The values of minimum direct gaps shown here for 15 crystals that contain phosphorus were obtained from calculations with G0W0@LDA, run in ABINIT 10.8.3. Structural relaxation was carried out in advance with PBEsol, and the values were calculated for those structures. The mean atomic mass is not a result of the calculations, but follows directly from the chemical formula.

| crystal | minimum direct gap (eV) | mean atomic mass (u) |
|---|---|---|
| AlIn2P3 (P3m1) | 1.85 | 58 |
| Al3AsP2 (P3m1) | 2.85 | 36 |
| AlInP2 (P3m1) | 2.33 | 51 |
| Ga3As2P (P3m1) | 1.24 | 65 |
| KPb2PCl2 (P-6m2) | 1.10 | 93 |
| AlInAsP (Pmm2) | 1.52 | 62 |
| Ga2AsP (P-4m2) | 1.60 | 61 |
| Al2InP3 (P3m1) | 2.51 | 44 |
| Mg3SbP (P3m1) | 1.11 | 45 |
| Al2GaP3 (P3m1) | 2.96 | 36 |
| Ga3AsP2 (P3m1) | 1.69 | 58 |
| Al3Sb2P (P3m1) | 0.51 | 59 |
| GaPO4 (I-4) | 8.23 | 27 |
| Al2InAsP2 (P3m1) | 1.37 | 51 |
| AlInSbP (Pmm2) | 0.51 | 74 |

As a rule, though not without exceptions, the minimum direct gap is smaller for crystals whose mean atomic mass is higher. The comparison of Ga2AsP with Mg3SbP runs against the tendency: the mean atomic mass of Ga2AsP is higher (61 u against 45 u), whereas its minimum direct gap is larger (1.60 eV against 1.11 eV). The 3 crystals that contain antimony have a mean minimum direct gap of 0.71 eV, compared with 2.44 eV for the others.